Results for films that contain oxygen: electron affinity, ionisation energy and minimum direct gap

For 16 films that contain oxygen, electron affinity, ionisation energy and minimum direct gap were calculated with HSE06@PBE in GPAW 26.7.0 and are given in the table. Relaxation of the structures had been done with PBE, ahead of the calculations listed here.

| crystal | crystal structure | film | electron affinity (eV) | ionisation energy (eV) | minimum direct gap (eV) |
|---|---|---|---|---|---|
| Cd2SnO4(010) | Pbam | 15.2 Å | 5.384 | 7.12 | 1.73 |
| HfGeO4(100) | Cmmm | 6.5 Å | 6.164 | 9.31 | 3.15 |
| AlBiO3(11-20) | R3c | 10.8 Å | 3.124 | 6.68 | 3.62 |
| LiTaO3(11-20) | R-3 | 10.5 Å | 2.354 | 8.25 | 5.98 |
| HgAs2O6(11-20) | P-31m | 7.4 Å | 4.770 | 8.35 | 3.68 |
| ZnO(11-20) | wurtzite | 8.2 Å | 4.628 | 7.57 | 2.96 |
| Si2SO3(0001) | – | 7 Å, S at the surface | 3.929 | 7.96 | 4.04 |
| SrO(001) | rock salt | 15.6 Å | 1.033 | 4.85 | 3.82 |
| TaAlO4(110) | C2/m | 7.2 Å | 2.561 | 8.46 | 5.92 |
| ZrHf3O8(010) | Cmmm | 10.4 Å | 3.581 | 8.21 | 4.73 |
| Ba2HfO4(001) | I4/mmm | 20.3 Å | 0.825 | 4.83 | 4.15 |
| GeSnO4(001) | P2_1/c | 9.9 Å | 6.833 | 8.86 | 2.06 |
| SnO2(0001) | P3_221 | 12.8 Å | 5.819 | 8.79 | 2.99 |
| Zr2SiSnO8(100) | I-4m2 | 6.8 Å | 4.423 | 8.49 | 4.06 |
| SiGeO4(010) | Pc | 21.4 Å | 4.740 | 9.45 | 4.73 |
| CsLiTeO4(100) | I-4 | 15.1 Å | 3.709 | 8.12 | 4.41 |

The electron affinity ranged from 0.825 eV for Ba2HfO4(001) to 6.833 eV for GeSnO4(001). In most pairs of crystals, the one with the larger electron affinity had the smaller minimum direct gap. The comparison of SiGeO4(010) with AlBiO3(11-20) ran the other way. With 4.740 eV against 3.124 eV, SiGeO4(010) had the larger electron affinity, yet its minimum direct gap of 4.73 eV was larger than the 3.62 eV of AlBiO3(11-20). Of the crystals listed, 3 contain germanium. Their mean electron affinity was 5.912 eV, that of the others 3.549 eV.